### Crystals of three elements: minimum direct gaps

The following table gives the minimum direct gaps of 9 crystals of three elements, as calculated with PBE+D3 in GPAW. Before these calculations, the structures were relaxed with PBE. The mean atomic mass required no calculation of the crystal and was obtained from the formula alone.

```
crystal	structure	minimum direct gap (eV)	mean atomic mass (u)
AlGa5P6	Cm	1.688	47
Zn2SeS	P6_3mc	1.377	60
GeSnC14	P-4m2	1.864	22
Hg3Cl2O2	P2_1/c	0.418	101
Zn2TeSe	P3m1	0.455	84
BaSeS	Cc	1.142	83
Ba3BiN	P6_3/mmc	0.709	127
GaInO3	Cm	1.128	47
AlGa5As6	P3m1	0.364	69
```

Among these crystals, AlGa5As6 had the smallest minimum direct gap (0.364 eV) and GeSnC14 the largest (1.864 eV). A tendency was apparent for the mean atomic mass to be lower in crystals whose minimum direct gap was larger. A comparison of Ba3BiN and AlGa5As6 gave a contrary result: Ba3BiN had a larger minimum direct gap (0.709 eV, against 0.364 eV for AlGa5As6), but its mean atomic mass was higher (127 u, against 69 u).